Density of states near the Fermi level and maximum shift of a host atom for point defects in crystals that contain ruthenium: calculated values

The table below lists density of states near the Fermi level and maximum shift of a host atom for 8 point defects in crystals that contain ruthenium, all calculated with LDA in VASP 6.6.1.

| crystal | crystal structure | defect | DOS within 0.4 eV of the Fermi level (states/eV per atom) | max. shift of a host atom (Å) |
|---|---|---|---|---|
| NiRu | R-3m | Ru vacancy, cell of 31 atoms | 1.41 | 0.070 |
| CoIrRu | P3m1 | Ru-on-Co antisite, cell of 27 atoms | 1.25 | 0.040 |
| AlRu3 | Fm-3m | Ru vacancy (next to 8 Ru), cell of 31 atoms | 1.17 | 0.048 |
| TaNbRu6 | P4/mmm | Ru vacancy (next to 4 Nb and 8 Ru), cell of 31 atoms | 1.07 | 0.037 |
| SrRuO3 | Cmcm | O vacancy (4-fold site), cell of 29 atoms | 0.64 | 0.090 |
| Ti2NiRuSi2 | R-3m | Ru-on-Si antisite, cell of 24 atoms | 0.57 | 0.221 |
| Ru2B3 | P6_3/mmc | Ru-on-B antisite (6-fold site), cell of 40 atoms | 0.37 | 0.177 |
| Al6NiRu | P-6m2 | Al vacancy (next to 3 Ru), cell of 31 atoms | 0.30 | 0.098 |

For the maximum shift of a host atom, the extremes are the Ru-on-Si antisite in Ti2NiRuSi2 (0.221 Å) and the Ru vacancy in TaNbRu6 (0.037 Å). On the whole, a crystal with a higher density of states near the Fermi level usually has a smaller maximum shift of a host atom. Look at the Ru vacancy in NiRu and the Ru vacancy in TaNbRu6 to see that the rule is not strict: the Ru vacancy in NiRu has a higher density of states near the Fermi level (1.41 states/eV per atom against 1.07 states/eV per atom), but a larger maximum shift of a host atom (0.070 Å against 0.037 Å). The Al vacancy in Al6NiRu and the Ru-on-Si antisite in Ti2NiRuSi2 form one more exception. Although the Ru-on-Si antisite in Ti2NiRuSi2 has the higher density of states near the Fermi level (0.57 states/eV per atom, compared with 0.30 states/eV per atom for the Al vacancy in Al6NiRu), the maximum shift of a host atom of the Ru-on-Si antisite in Ti2NiRuSi2 is larger, at 0.221 Å against 0.098 Å.